Crystals that contain oxygen: density, formation energy and mean nearest-neighbour distance

The table below lists the density, formation energy and mean nearest-neighbour distance of 10 crystals that contain oxygen, all calculated with SevenNet-l3i5 in SevenNet 0.13.0.

```
crystal              density (g/cm³)  formation energy (eV/atom)  mean nearest-neighbour distance (Å)
Zr3SiO8 (P4/mmm)                5.66                     -2.7651                               2.1509
TiNbO4 (P-4m2)                  5.35                     -2.6171                               1.9717
BaZrSnPbO6 (F-43m)              7.32                     -2.3104                               2.2626
Ba3SrSn4O12 (Im-3m)             6.68                     -2.1806                               2.2557
SrBiClO2 (Cmcm)                 5.76                     -2.0291                               2.4968
MgGeO3 (Cm)                     4.26                     -1.9306                               1.8475
Mg3HfSn2O9 (P4/mmm)             5.31                     -1.8450                               2.1777
TiPbSO2 (Amm2)                  6.55                     -1.7631                               2.1195
Li2GeTeO6 (R3)                  5.25                     -1.5137                               1.9257
Mg2Zn2Cd2SO5 (Cm)               4.74                     -1.4714                               2.0609
```

If we sort by mean nearest-neighbour distance, SrBiClO2 comes out on top with 2.4968 Å and MgGeO3 ends up last with 1.8475 Å. As a rule, density and mean nearest-neighbour distance move together in this table. A higher density tends to come with a larger mean nearest-neighbour distance, though not in every case. Compare Ba3SrSn4O12 and SrBiClO2. Ba3SrSn4O12 has the higher density, 6.68 g/cm³ against 5.76 g/cm³. But its mean nearest-neighbour distance, 2.2557 Å, is smaller than the 2.4968 Å of SrBiClO2. The same kind of exception turns up again for TiPbSO2 and Mg3HfSn2O9. Here TiPbSO2 has the higher density, 6.55 g/cm³ against 5.31 g/cm³ for Mg3HfSn2O9, yet its mean nearest-neighbour distance of 2.1195 Å is smaller than the 2.1777 Å found for Mg3HfSn2O9.